Results for crystals of the NiAs type: lattice parameter a and density

We calculated lattice parameter a and density for 14 crystals of the NiAs type. The runs used r2SCAN in VASP. Results are in the table. Mean atomic mass comes from the chemical formula, not from the calculations.

```
crystal  a (Å)  density (g/cm³)  mean atomic mass (u)
LiBi     4.458             7.75                 108.0
MnBi     4.296             9.00                 132.0
MgAu     4.190             8.92                 110.6
AlSb     4.139             5.28                  74.4
NaBr     4.072             3.19                  51.4
SiSn     3.875             5.42                  73.4
InS      3.842             5.42                  73.4
YS       3.802             4.64                  60.5
BaO      3.785             6.20                  76.7
LuS      3.670             8.75                 103.5
InN      3.262             8.21                  64.4
GaN      2.971             7.22                  41.9
MoC      2.917             8.54                  54.0
AlN      2.830             4.06                  20.5
```

LiBi has the largest lattice parameter a in the table, at 4.458 Å. AlN has the smallest, at 2.830 Å. In most cases, a higher mean atomic mass goes with a larger lattice parameter a. An exception: LuS has a higher mean atomic mass than NaBr (103.5 u, 51.4 u), but a smaller lattice parameter a (3.670 Å, 4.072 Å). The series AlN 2.830 Å, GaN 2.971 Å, InN 3.262 Å replaces one element by the next one down its group. Each step raises the lattice parameter a. The 3 crystals that contain nitrogen have a mean lattice parameter a of 3.021 Å. The others average 3.913 Å.